Maximum gap near the Fermi level and maximum atomic spin moment computed for a set of point defects in crystals that contain phosphorus

The maximum gap near the Fermi level and maximum atomic spin moment given here for 6 point defects in crystals that contain phosphorus are results of LDA calculations run in CP2K. The structures were not relaxed with the method used here but with PBEsol.

| crystal | crystal structure | defect | max. gap near the Fermi level (eV) | max. spin moment of an atom (μB) |
|---|---|---|---|---|
| Ga2AsP | R3m | Ga-on-P antisite (site 2 of 2), cell of 32 atoms | 0.214 | 0.0 |
| Al4AsP3 | R3m | As interstitial, cell of 49 atoms | 0.231 | 0.5 |
| GaInP2 | R3m | Ti-doped, cell of 28 atoms | 0.917 | 0.8 |
| Al2AsP | R3m | P vacancy, +1.2% biaxial strain in the (0001) plane, cell of 27 atoms | 0.996 | 0.2 |
| AlPO4 | I-4 | Cu interstitial, −1.5% biaxial strain in the (001) plane, cell of 49 atoms | 1.308 | 0.8 |
| PH4F | P6_3mc | Se-doped, cell of 36 atoms | 5.620 | 0.9 |

The largest maximum gap near the Fermi level in the table belongs to Se-doped PH4F, at 5.620 eV, and the smallest to the Ga-on-P antisite in Ga2AsP, at 0.214 eV. The maximum atomic spin moment and the maximum gap near the Fermi level tend to rise together across the table.

Compared with the P vacancy in Al2AsP, the As interstitial in Al4AsP3 goes against the tendency. Its maximum atomic spin moment is larger (0.5 μB against 0.2 μB), but its maximum gap near the Fermi level is smaller (0.231 eV against 0.996 eV). The 3 crystals that contain arsenic have a mean maximum gap near the Fermi level of 0.480 eV. The others have a mean maximum gap near the Fermi level of 2.615 eV.